For 8 crystals of space group Imm2 that contain antimony, the minimum direct gaps were calculated with HSE06@PBE using GPAW, and the results are collected in the table below. The geometries come from an earlier relaxation with PBE. Note the mean atomic mass column: it comes straight from the formula rather than from the calculations.

| crystal | mean atomic mass (u) | minimum direct gap (eV) |
|---|---|---|
| Al2InSb3 | 89.01 | 1.21 |
| AlGa2Sb2P | 73.49 | 0.72 |
| Al2Ga3Sb2As3 | 73.14 | 1.01 |
| B3SbAs2 | 50.67 | 2.04 |
| Ga5SbP4 | 59.43 | 1.26 |
| Al3SbAs2 | 58.76 | 1.81 |
| Al2GaSb3 | 81.49 | 1.34 |
| Al2Ga2InSb5 | 91.70 | 0.74 |

On the whole, the minimum direct gap is smaller where the mean atomic mass is higher. Compare Al2InSb3 with AlGa2Sb2P: Al2InSb3 has the higher mean atomic mass (89.01 u against 73.49 u) but the larger minimum direct gap (1.21 eV against 0.72 eV). At the top of the range for minimum direct gap is B3SbAs2, with 2.04 eV. At the bottom is AlGa2Sb2P, with 0.72 eV. The mean minimum direct gap is 1.01 eV among the 5 crystals that contain gallium and 1.69 eV among the remainder.